# Calculated lattice parameter c and Fermi velocity for crystals with the wurtzite structure

The 11 crystals with the wurtzite structure in the table come with their lattice parameter c and Fermi velocity. These are PBE results from VASP.

\begin{tabular}{lrr}
\hline
crystal & c (Å) & mean Fermi velocity (×10⁵ m/s) \\
\hline
TaAs & 8.5131 & 2.40 \\
WC & 6.0112 & 3.35 \\
WAs & 8.8371 & 3.35 \\
PdSe & 7.1940 & 3.96 \\
PdS & 6.8811 & 4.15 \\
WP & 8.1685 & 4.38 \\
CuSe & 6.6401 & 4.49 \\
AgTe & 7.8500 & 4.75 \\
CdAs & 8.0524 & 6.16 \\
CdSb & 8.6159 & 7.08 \\
PtSi & 6.9946 & 9.60 \\
\hline
\end{tabular}

The lattice parameter c does not follow the Fermi velocity in any obvious way. Averaged over the 3 crystals that contain arsenic, the lattice parameter c is 8.4675 Å. For the rest it is 7.2944 Å.